Each of the 6 crystals with the Heusler structure that contain cobalt in the table was calculated with LDA (VWN) in FLEUR, and the rows give the resulting Fermi velocity, maximum atomic spin moment and density of states near the Fermi level. All calculations start from structures that were relaxed earlier with r2SCAN.

<table>
<tr><th>crystal</th><th>mean Fermi velocity (×10⁵ m/s)</th><th>max. spin moment of an atom (μB)</th><th>DOS within 0.2 eV of the Fermi level (states/eV per atom)</th></tr>
<tr><td>CdCo2Ge</td><td>2.429</td><td>0.12</td><td>0.905</td></tr>
<tr><td>CoCu2Sn</td><td>3.699</td><td>0.77</td><td>0.841</td></tr>
<tr><td>TiCo2Ge</td><td>1.918</td><td>0.81</td><td>0.805</td></tr>
<tr><td>CrCo2Ge</td><td>1.683</td><td>2.00</td><td>0.724</td></tr>
<tr><td>AlFeCo2</td><td>5.098</td><td>2.66</td><td>0.347</td></tr>
<tr><td>MnCo2Ge</td><td>4.782</td><td>2.94</td><td>0.341</td></tr>
</table>

The maximum atomic spin moment spans from 0.12 μB for CdCo2Ge to 2.94 μB for MnCo2Ge. The orders by maximum atomic spin moment and by density of states near the Fermi level are exact opposites, with no crystal out of line.